### Films with (110) faces: calculated surface energy and work function

Listed below are 11 films with (110) faces together with their surface energy and work function, as calculated with PBE using VASP.

```
crystal	crystal structure	film	surface energy (J/m²)	work function (eV)
HfC(110)	zinc blende	5.4 Å	1.992	3.4
GaCo(110)	CsCl type	6.1 Å	1.481	4.8
Al2CoAg(110)	P4/mmm	4.1 Å	1.435	4.5
YAlSi(110)	Cmcm	11.2 Å	1.403	4.0
V2BC(110)	P4/mmm	6.3 Å	1.394	4.6
Li4GaNi5(110)	P4/m	8.8 Å	1.246	3.5
Cs2Ni3Se4(110)	Fmmm	10.8 Å	0.584	3.6
In(110)	I4/mmm	4.9 Å	0.407	4.0
NbN(110)	zinc blende	16.8 Å	0.330	4.1
GaSb(110)	P4/mmm	5.8 Å	0.234	4.8
KHg2(110)	Imma	11.2 Å	0.211	2.8
```

Knowing the work function of a crystal in this table gives no clear indication of its surface energy. With 1.992 J/m², the surface energy of HfC(110) is the highest in the table. That of KHg2(110), 0.211 J/m², is the lowest.